### Electron affinity and minimum direct gap for a set of single layers

The table below lists the electron affinity and minimum direct gap of 10 single layers. I calculate all values with rVV10 in Quantum ESPRESSO.

\begin{tabular}{lrr}
\hline
crystal & electron affinity (eV) & minimum direct gap (eV) \\
\hline
Ge2SeS & 3.45 & 1.441 \\
MoSe2 & 4.14 & 1.395 \\
GeS & 3.38 & 1.821 \\
Ge3SnI8 & 4.02 & 2.363 \\
CdCl2 & 4.40 & 3.691 \\
GeSe & 3.56 & 1.224 \\
PdS2 & 4.55 & 1.602 \\
SnS & 3.30 & 1.584 \\
PbBr2 & 4.43 & 3.029 \\
PtGeSe2S2 & 4.99 & 1.267 \\
\hline
\end{tabular}

The minimum direct gap is largest for CdCl2, at 3.691 eV, and smallest for GeSe, at 1.224 eV. I see no clear relation between the electron affinity and the minimum direct gap in this table. Of the crystals in the table, 4 contain selenium. Their mean minimum direct gap is 1.332 eV, against 2.348 eV for the others.